Listed below are 17 crystals of space group I4/mcm together with their formation energy, Young's modulus, Debye temperature and elastic constant C33. These values were obtained from calculations with PBEsol performed in the unnamed plane-wave code.

| crystal | formation energy (eV/atom) | Young's modulus (GPa) | elastic Debye temperature (K) | C33 (GPa) |
|---|---|---|---|---|
| SrB2C2 | -0.31 | 233.9 | 732 | 153.2 |
| SrTiO3 | -3.26 | 251.0 | 636 | 344.1 |
| Mn2P | -0.42 | 271.5 | 565 | 301.9 |
| CoMo2 | 0.00 | 314.2 | 477 | 469.8 |
| Al5Cu | -0.03 | 102.3 | 447 | 162.0 |
| Ti5AlSb2 | -0.56 | 175.6 | 431 | 219.7 |
| RuGe2 | -0.20 | 212.4 | 406 | 304.2 |
| Th2AlH4 | -0.51 | 162.8 | 379 | 212.1 |
| Nb2Ni | -0.18 | 177.7 | 367 | 332.6 |
| Ir3Ge | -0.11 | 329.7 | 353 | 499.4 |
| Ba3AlO5 | -2.66 | 98.0 | 333 | 142.0 |
| Ba3GaO5 | -2.36 | 87.4 | 302 | 132.2 |
| In2Rh | -0.35 | 110.2 | 262 | 156.3 |
| In2Ir | -0.15 | 120.9 | 242 | 191.7 |
| KInS2 | -0.95 | 38.5 | 232 | 96.9 |
| Th2Cu | -0.09 | 88.9 | 193 | 116.0 |
| La2Zn | -0.16 | 54.1 | 191 | 62.1 |

The highest elastic constant C33 in the table was found for Ir3Ge (499.4 GPa), the lowest for La2Zn (62.1 GPa). A tendency was apparent for the Young's modulus to be higher in crystals whose elastic constant C33 was higher. This did not hold for Th2AlH4 and SrB2C2. The elastic constant C33 of Th2AlH4, 212.1 GPa, exceeded that of SrB2C2, 153.2 GPa, but the Young's modulus of Th2AlH4 was lower, at 162.8 GPa against 233.9 GPa.